The unnamed code was used with r2SCAN+D3(BJ) to calculate the distance to the site's neighbours and maximum gap near the Fermi level of 8 point defects in crystals that contain sulfur. The table gives the results.

```
crystal     crystal structure                      defect  mean distance to neighbours (Å)  max. gap near the Fermi level (eV)
ZnS                  wurtzite                    5.56% Te                             2.55                                2.58
GeS2                 P4_2/nmc  Zn-doped, cell of 24 atoms                             2.29                                1.47
WMoSe2S2                   Pm                    12.5% Re                             2.44                                0.79
Bi2Te2S                  R-3m  Br-doped, cell of 35 atoms                             3.09                                0.54
In2Ag2Se3S                 C2   O-doped, cell of 32 atoms                             2.22                                0.49
MoTeS                     R3m                    8.33% As                             2.54                                0.42
NbS3                      P-1   W-doped, cell of 32 atoms                             2.52                                0.25
MoS2                 P6_3/mmc  Ge-doped, cell of 24 atoms                             2.61                                0.23
```

Sorting by the maximum gap near the Fermi level does not sort the distance to the site's neighbours in any clear way. The distance to the site's neighbours is largest for Br-doped Bi2Te2S and smallest for O-doped In2Ag2Se3S. The values are 3.09 Å and 2.22 Å.